For 6 crystals of two elements we compute the volume per atom and density with revPBE0, using VASP, and collect the results in the table below. The column of mean atomic masses follows from the formulas and owes nothing to the calculations.

| crystal | structure | volume per atom (Å³) | mean atomic mass (u) | density (g/cm³) |
|---|---|---|---|---|
| SiO2 | I-42d | 15.73 | 20 | 2.114 |
| YN | P6_3/mmc | 17.15 | 51 | 4.982 |
| LaN | P6_3/mmc | 21.50 | 76 | 5.905 |
| LaN | rock salt | 18.64 | 76 | 6.812 |
| PbTe | NiAs type | 35.78 | 167 | 7.769 |
| NbAs | I4_1md | 17.28 | 84 | 8.064 |

For the volume per atom, PbTe marks the upper end of the table at 35.78 Å³, and SiO2 marks the lower end at 15.73 Å³. Crystals with a larger volume per atom mostly have a higher mean atomic mass as well. LaN (P6_3/mmc) and NbAs depart from the trend. With a volume per atom of 21.50 Å³, LaN (P6_3/mmc) exceeds NbAs (17.28 Å³), yet the mean atomic mass of LaN (P6_3/mmc), 76 u, is lower than that of NbAs, 84 u.